# Computed density of states near the Fermi level and distance to the site's neighbours of selected point defects in crystals that contain titanium

We calculated the density of states near the Fermi level and distance to the site's neighbours of 15 point defects in crystals that contain titanium with r2SCAN, using the unnamed code. The results are summarized in the table.

| crystal | crystal structure | defect | DOS within 0.4 eV of the Fermi level (states/eV per atom) | mean distance to neighbours (Å) |
|---|---|---|---|---|
| Ti3Au | Pm-3n | Cd-doped, cell of 64 atoms | 1.0 | 2.8864 |
| Ti5Sn3 | P6_3/mcm | Bi-doped, cell of 32 atoms | 0.9 | 2.9639 |
| Ti10Ga6C | P-31m | 5% Ta | 0.8 | 2.6945 |
| Ti3Pd5 | P4/mmm | Zr-doped, cell of 32 atoms | 0.7 | 2.9693 |
| Ti2AlN | P6_3/mmc | Co-doped, cell of 32 atoms | 0.5 | 2.8685 |
| Ti8C5 | R-3m | O-doped, cell of 26 atoms | 0.4 | 2.1750 |
| TiAlCu2 | Heusler | Ga-doped, cell of 32 atoms | 0.4 | 2.6042 |
| TiTaSi4 | Amm2 | 12.5% Ge | 0.4 | 2.6130 |
| HfTi4N5 | R-3m | Pb-doped, cell of 40 atoms | 0.4 | 2.3893 |
| Ti3Ta3Si2C4 | P3m1 | Hf-doped, cell of 48 atoms | 0.3 | 2.2660 |
| ZrTiSi4 | Amm2 | Mo-doped, cell of 30 atoms | 0.3 | 2.6760 |
| Ti7C3N4 | R3m | 4.76% Zr | 0.3 | 2.2239 |
| TiTaC2 | Pmmn | V-doped, cell of 32 atoms | 0.3 | 2.1826 |
| Ti4C3N | Pm-3m | S-doped, cell of 32 atoms | 0.3 | 2.3245 |
| Sr2TiNbO6 | P4/mmm | Sn-doped, cell of 40 atoms | 0.2 | 2.0304 |

The largest distance to the site's neighbours in the table belongs to Zr-doped Ti3Pd5, at 2.9693 Å, and the smallest to Sn-doped Sr2TiNbO6, at 2.0304 Å. On the whole, the density of states near the Fermi level and the distance to the site's neighbours rise together: a higher density of states near the Fermi level mostly goes with a larger distance to the site's neighbours. Compare O-doped Ti8C5 with Mo-doped ZrTiSi4: the density of states near the Fermi level is 0.4 states/eV per atom for O-doped Ti8C5 and 0.3 states/eV per atom for Mo-doped ZrTiSi4, so O-doped Ti8C5 has the higher density of states near the Fermi level. Its distance to the site's neighbours, however, is smaller, 2.1750 Å against 2.6760 Å. The mean distance to the site's neighbours is 2.3111 Å among the 6 crystals that contain carbon and 2.6668 Å among those that do not.